The table lists maximum atomic spin moment and mean nearest-neighbour distance for 12 films with (010) faces, calculated with PBEsol in GPAW 26.7.0.

| crystal | crystal structure | film | max. spin moment of an atom (μB) | mean nearest-neighbour distance (Å) |
|---|---|---|---|---|
| MnMo(010) | Cmmm | 8.5 Å | 2.15 | 2.5446 |
| VMo2Si5Ge(010) | Cm | 6.8 Å | 0.97 | 2.5412 |
| FeTe2(010) | Pnnm | 12.3 Å | 1.46 | 2.4978 |
| Fe3Ni(010) | Cmmm | 7.8 Å | 2.73 | 2.4095 |
| MnCd2S3(010) | Imm2 | 6.0 Å | 4.08 | 2.4057 |
| Mn2Fe3Co5(010) | – | 10 Å, Mn at the surface | 3.05 | 2.3892 |
| FeCo(010) | Cmmm | 8.0 Å | 2.79 | 2.3868 |
| FeSiGe(010) | Ima2 | 11.4 Å | 1.04 | 2.3696 |
| Mn2AsP(010) | Pmc2_1 | 5.9 Å | 2.64 | 2.2431 |
| Na2CuF4(010) | P2_1/c | 4.6 Å | 0.69 | 2.0008 |
| MgFeF4(010) | Cmmm | 10.3 Å | 3.60 | 1.9744 |
| MgCoF4(010) | Cmmm | 9.9 Å | 2.64 | 1.9720 |

Of all entries, MnCd2S3(010) shows the largest maximum atomic spin moment (4.08 μB) and Na2CuF4(010) the smallest (0.69 μB). Sorting the entries by maximum atomic spin moment does not produce any clear trend in mean nearest-neighbour distance. The mean maximum atomic spin moment is 2.98 μB among the 4 crystals that contain manganese and 1.99 μB among the rest.